### A look at mean nearest-neighbour distance and bulk modulus in crystals of the CsCl type

Using VASP 6.6.1 and SCAN, we calculated the mean nearest-neighbour distance and bulk modulus for 8 crystals of the CsCl type, and the table shows the results.

| crystal | mean nearest-neighbour distance (Å) | bulk modulus (GPa) |
|---|---|---|
| CaPd | 3.0277 | 71 |
| ScAu | 2.9097 | 128 |
| CdAg | 2.8843 | 94 |
| MgAg | 2.8337 | 78 |
| ZrRu | 2.8202 | 196 |
| ScCu | 2.7958 | 106 |
| HfRu | 2.7740 | 217 |
| CuPd | 2.5682 | 181 |

Crystals with a higher bulk modulus tend to have a smaller mean nearest-neighbour distance, though not in every case. Compare ScAu with MgAg. ScAu has a higher bulk modulus, 128 GPa against 78 GPa, and still its mean nearest-neighbour distance, at 2.9097 Å, is larger than that of MgAg, at 2.8337 Å. No crystal in the table exceeds the mean nearest-neighbour distance of CaPd, at 3.0277 Å, and none falls below that of CuPd, at 2.5682 Å.